**Crystals that contain niobium: minimum direct gap and volume per atom**

For 9 crystals that contain niobium, the minimum direct gap and volume per atom are given in the following table. The values were obtained from calculations with vdW-DF-C09 in SIESTA 5.4.2.

| crystal | structure | minimum direct gap (eV) | volume per atom (Å³) |
|---|---|---|---|
| NaLiNb2O6 | R3 | 3.0 | 11.4 |
| NaNbO3 | cubic perovskite | 2.3 | 12.4 |
| RbNbO3 | cubic perovskite | 1.9 | 13.1 |
| LiNbO3 | cubic perovskite | 2.4 | 12.2 |
| TaNbO5 | Pm | 2.3 | 13.9 |
| TaNb2PO10 | Pm | 1.4 | 13.0 |
| Na2NbSbO6 | R-3 | 2.4 | 11.9 |
| Li2TaNbO6 | R-3 | 2.9 | 10.6 |
| TaNb2SbO10 | Pm | 1.6 | 14.1 |

Of all crystals in the table, NaLiNb2O6 has the largest minimum direct gap, 3.0 eV, while TaNb2PO10 has the smallest minimum direct gap, 1.4 eV. As a rule, crystals with a larger volume per atom are seen to have a smaller minimum direct gap, although there are exceptions.

Not all crystals follow the trend, as TaNbO5 and TaNb2PO10 show. The volume per atom is larger for TaNbO5 (13.9 Å³ versus 13.0 Å³), but the minimum direct gap of TaNbO5, 2.3 eV, is larger than that of TaNb2PO10, 1.4 eV. The table can be split into the 3 crystals that contain lithium and the rest. The mean minimum direct gap is 2.8 eV for the first group and 2.0 eV for the second.